Table of maximum shift of a host atom and defect formation energy for point defects in crystals that contain carbon

This table lists the maximum shift of a host atom and defect formation energy of 12 point defects in crystals that contain carbon, as calculated with PBE in the unnamed code.

```
crystal,crystal structure,defect,max. shift of a host atom (Å),defect formation energy (eV)
ScNbInC,P6_3mc,"Nb vacancy, cell of 31 atoms",0.121,4.728
ZrSnC2,P3m1,"C vacancy (site 4 of 8), cell of 47 atoms",0.055,1.786
W2SiC,P6_3/mmc,"C interstitial, cell of 33 atoms",0.155,0.725
GeC,wurtzite,"C vacancy, cell of 47 atoms",0.062,3.631
Zr6CN3,R3,"N vacancy (site 2 of 3), cell of 29 atoms",0.078,3.557
SnGeSiC,Pm,"Si interstitial, cell of 25 atoms",0.505,3.682
Hf2W2C3,R-3m,"C vacancy (next to 3 Hf and 3 W), cell of 27 atoms",0.105,1.288
ZrHfAl4C5,R3m,"Al vacancy (site 1 of 4), cell of 32 atoms",0.138,6.087
ZrHfC2,R-3m,"Zr-on-Hf antisite, +1% biaxial strain in the (0001) plane, cell of 32 atoms",0.012,0.103
TaSiC2,P6_3mc,"Si-on-Ta antisite, cell of 32 atoms",0.215,-0.027
HfTa2Nb2C5,R3m,"C vacancy (next to 3 Nb and 3 Ta), cell of 29 atoms",0.131,-0.102
ZrHf3C4,Pmmm,"Hf vacancy (site 1 of 2), cell of 31 atoms",0.109,8.939
```

Defect formation energy shows no clear dependence on maximum shift of a host atom here. The 3 crystals that contain silicon have a mean maximum shift of a host atom of 0.292 Å, the others one of 0.090 Å. Here the defects carry no charge, and atoms are exchanged with the pure elements in computing their energies.